## Results for point defects in crystals that contain oxygen (maximum atomic spin moment and maximum gap near the Fermi level)

What follows are calculated maximum atomic spin moment and maximum gap near the Fermi level for 9 point defects in crystals that contain oxygen. I did the calculations in GPAW at the PBE+D3(BJ) level. Before these calculations I had relaxed the crystal structures with PBEsol.

```
crystal      crystal structure                                      defect  max. spin moment of an atom (μB)  max. gap near the Fermi level (eV)
MgCdSn2O6                   R3                                      25% Al                               0.1                                2.04
Mg3B2O6                   Pnnm                                      25% Hg                               0.2                                2.28
AlGaO3                    C2/m                  Pb-doped, cell of 30 atoms                               0.2                                1.62
Si3GeO8                     C2  Si vacancy (site 1 of 2), cell of 23 atoms                               0.6                                2.87
Si3SnO8                     C2                  In-doped, cell of 24 atoms                               0.1                                3.22
CO2                   P4_12_12                                       25% B                               0.1                                6.62
GeSn3O8                   Immm  Sn vacancy (site 2 of 2), cell of 23 atoms                               0.4                                1.04
LiAl10CuO16               P2/m                  Zn-doped, cell of 28 atoms                               0.6                                2.40
InGaZnO4                   R3m                  Hg-doped, cell of 28 atoms                               0.2                                0.45
```

Of all the crystals here, CO2 with 25% B has the largest maximum gap near the Fermi level, 6.62 eV, and Hg-doped InGaZnO4 the smallest maximum gap near the Fermi level, 0.45 eV. Maximum atomic spin moment and maximum gap near the Fermi level don't seem to be connected here in any obvious way.